The formation energy, density of states near the Fermi level and density of crystals that contain thallium from calculation

This table holds calculated formation energy, density of states near the Fermi level and density for 8 crystals that contain thallium. The calculations used LDA and were run in CP2K 2026.2.

| crystal | structure | formation energy (eV/atom) | DOS within 0.2 eV of the Fermi level (states/eV per atom) | density (g/cm³) |
|---|---|---|---|---|
| Cr4GaTlC2 | P-6m2 | −0.0165 | 0.977 | 9.2 |
| TlNi2S2 | I4/mmm | −0.4435 | 0.861 | 7.7 |
| Cr3TlB4 | Pmmm | −0.1887 | 0.668 | 8.9 |
| TlSb2 | P6/mmm | 0.0762 | 0.494 | 9.0 |
| InTlTe3 | R3m | −0.1718 | 0.481 | 7.8 |
| AlTlPN | R3m | −0.3131 | 0.374 | 6.8 |
| AlTlCu | Fmmm | 0.1160 | 0.344 | 8.7 |
| Tl4C3 | R-3m | 1.6594 | 0.181 | 10.8 |

- The density and the formation energy tend to move together in this set: crystals with a higher density usually have a higher formation energy.
- Against this trend, Cr4GaTlC2 has a formation energy of −0.0165 eV/atom, which is lower than the 0.1160 eV/atom of AlTlCu, although its density of 9.2 g/cm³ is higher than the 8.7 g/cm³ of AlTlCu.
- Of the crystals in the table, Tl4C3 has the highest formation energy, at 1.6594 eV/atom, and TlNi2S2 has the lowest formation energy, at −0.4435 eV/atom.